## Calculated bulk modulus and minimum optical phonon frequency of crystals that contain zirconium

The table below covers 16 crystals that contain zirconium. For each one it gives the bulk modulus and minimum optical phonon frequency as I computed them with PET-OMat-S in UPET.

| crystal | bulk modulus (GPa) | min. optical phonon at Γ (cm⁻¹) |
|---|---|---|
| ZrTi9Ge6 (Amm2) | 124.2 | 95 |
| Zr2PC (P-3m1) | 160.9 | 176 |
| Li5Zr2 (R-3m) | 26.9 | 85 |
| MgZrHg6 (P-6m2) | 58.8 | 14 |
| Zr3VN (Cmcm) | 121.0 | 86 |
| ZrMo3N4 (C2/m) | 267.1 | 56 |
| Zr2Ti2Si3Ge (Pm) | 135.5 | 135 |
| ZrWSi2Ge2 (C2) | 148.2 | 102 |
| ZrHfCu2Si4 (P4mm) | 128.3 | 113 |
| ZrWSi4 (F222) | 162.4 | 149 |
| ZrTiTa2Si4 (Pmmm) | 151.5 | −57 |
| ZrNbH4 (R-3m) | 145.9 | 138 |
| ZrTiNiSi3 (Amm2) | 127.7 | 115 |
| ZrWN2 (Imm2) | 291.1 | 213 |
| ZrPdSi2 (Pmc2_1) | 130.4 | 70 |
| ZrRu2N3 (P-3m1) | 289.8 | −129 |

The minimum optical phonon frequency ranges from −129 cm⁻¹ for ZrRu2N3 up to 213 cm⁻¹ for ZrWN2. For these entries the bulk modulus and the minimum optical phonon frequency look unrelated, at least without a clear trend one way or the other.

Some frequencies in the table are negative. This is the usual way of writing imaginary frequencies, and their presence means the structure is not stable as given.